Computed band gaps for crystals that contain phosphorus

For 9 crystals that contain phosphorus, the table lists band gaps. These are calculated values, obtained with AM05 in Elk. The crystal structures themselves come from an earlier relaxation with PBEsol. The mean atomic masses come straight from the chemical formulae rather than from the calculations.

| crystal | structure | mean atomic mass (u) | band gap (eV) |
|---|---|---|---|
| GaAlP2 | P3m1 | 40 | 1.474 |
| AlInAsP | P3m1 | 62 | 1.243 |
| MgSiP2 | I-42d | 29 | 1.210 |
| Al3SbAsP | P3m1 | 51 | 0.497 |
| In4AsP3 | I-42m | 78 | 0.395 |
| SnP | rock salt | 75 | 0.000 |
| Ca3Ag3AsP2 | P-62m | 65 | 0.000 |
| Ga3SbAsP | P3m1 | 73 | 0.000 |
| In3SbAsP | P3m1 | 95 | 0.000 |

In most cases a larger band gap goes with a lower mean atomic mass, although there are exceptions. There are exceptions, such as In4AsP3 compared with Ca3Ag3AsP2. The band gap is larger for In4AsP3, at 0.395 eV rather than 0.000 eV, and yet the mean atomic mass is higher, at 78 u rather than 65 u. If you take the 3 crystals that contain aluminium, their mean band gap comes to 1.071 eV, against 0.268 eV for the remainder. These results don't show whether each crystal can be made, and a few of them have only ever existed on paper.